## Values of formation energy and band gap calculated for crystals of space group Fd-3m that contain oxygen

Below are the formation energy and band gap of 12 crystals of space group Fd-3m that contain oxygen, obtained from PBE calculations in CP2K. Measured band gaps are usually larger than those obtained with PBE.

```
crystal   formation energy (eV/atom)  band gap (eV)
Lu2Hf2O7                      −3.552           3.00
Y2Zr2O7                       −3.480           2.90
Lu2Zr2O7                      −3.407           2.38
HfO2                          −3.358           4.88
Lu2Ti2O7                      −3.284           2.58
CsAlO2                        −2.494           4.28
CsW2O6                        −2.244           0.00
RbW2O6                        −2.202           0.00
Nb2Pb2O7                      −2.104           1.00
Lu2Pb2O7                      −1.967           0.98
V2Pb2O7                       −1.776           0.15
In2CO                          0.121           0.00
```

The lowest formation energy, −3.552 eV/atom, belongs to Lu2Hf2O7, and the highest, 0.121 eV/atom, to In2CO. Ordered by formation energy, the crystals fall roughly into the reverse order of band gap. The trend does not hold for CsAlO2 relative to Lu2Zr2O7. The formation energy is higher for CsAlO2 (−2.494 eV/atom) than for Lu2Zr2O7 (−3.407 eV/atom), while the band gap is larger for CsAlO2 (4.28 eV) than for Lu2Zr2O7 (2.38 eV). Comparing Lu2Pb2O7 with CsW2O6 gives a further deviation, since Lu2Pb2O7 combines the higher formation energy (−1.967 eV/atom, against −2.244 eV/atom for CsW2O6) with the larger band gap (0.98 eV, against 0.00 eV). The crystals Lu2Ti2O7 −3.284 eV/atom, Lu2Zr2O7 −3.407 eV/atom, Lu2Hf2O7 −3.552 eV/atom differ only in one element, taken from successive rows of the same group, and their formation energy decreases throughout. Although the formation energy is almost equal for the two crystals (−3.407 eV/atom for Lu2Zr2O7, −3.358 eV/atom for HfO2), they differ clearly in band gap (2.38 eV against 4.88 eV).